# Mean nearest-neighbour distance, density, formation energy and lattice parameter c of crystals of space group I4/mcm that contain cobalt

The table below lists the mean nearest-neighbour distance, density, formation energy and lattice parameter c of 7 crystals of space group I4/mcm that contain cobalt, all calculated with MACE-MPA-0 in MACE 0.3.16.

| crystal | mean nearest-neighbour distance (Å) | density (g/cm³) | formation energy (eV/atom) | c (Å) |
|---|---|---|---|---|
| Co2B | 2.121 | 8.3 | −0.26 | 4.2288 |
| Co2Cu | 2.252 | 8.4 | 0.39 | 4.5570 |
| Co2Ru | 2.265 | 9.4 | 0.53 | 4.8981 |
| Co2Ir | 2.340 | 12.8 | 0.41 | 5.0032 |
| Ta2Co | 2.580 | 14.9 | −0.26 | 5.0247 |
| Co2Pd | 2.277 | 9.1 | 0.42 | 5.1135 |
| CoSn2 | 2.742 | 8.8 | −0.07 | 5.5142 |

In most rows, mean nearest-neighbour distance and lattice parameter c move together: a larger mean nearest-neighbour distance usually comes with a larger lattice parameter c. The rule does not hold for every pair. Co2Ir has a larger mean nearest-neighbour distance than Co2Pd (2.340 Å against 2.277 Å), yet a smaller lattice parameter c (5.0032 Å against 5.1135 Å). No other crystal in the table reaches the mean nearest-neighbour distance of CoSn2, 2.742 Å, and none falls below that of Co2B, 2.121 Å.